Point defects in crystals that contain iron and their distance to the site's neighbours and change in volume per atom

PBEsol calculations performed in the unnamed code provide the distance to the site's neighbours and change in volume per atom of the 10 point defects in crystals that contain iron collected here.

```
crystal,crystal structure,defect,mean distance to neighbours (Å),change in volume (%)
LaFeSi,P4/nmm,"Zn-doped, cell of 24 atoms",2.4471,0.72
Fe2Co3Ni3,Pmmm,16.7% Pt,2.5323,3.28
MnFe2NiB2,Fmm2,"Co-doped, cell of 36 atoms",2.4528,-0.21
FeNi3,Cu3Au type,11.1% Mo,2.4974,1.17
FeNiP,P-62m,11.1% As,2.3144,1.54
FeCo2Ge,Heusler,25% Ni,2.4562,-0.99
Fe2SiGe,P-6m2,"Sn-doped, cell of 36 atoms",2.5062,2.14
MnAlFe2,Immm,"Pt-doped, +0.75% biaxial strain in the (100) plane, cell of 32 atoms",2.5160,0.98
FeSbO4,Cmmm,"Cl-doped, cell of 24 atoms",2.4114,7.74
FePS,P2_1/c,25% Si,2.2891,1.20
```

No crystal in the table exceeds the distance to the site's neighbours of Fe2Co3Ni3 with 16.7% Pt (2.5323 Å), and none falls below that of FePS with 25% Si (2.2891 Å). A comparison of the change in volume per atom and distance to the site's neighbours columns reveals no consistent trend.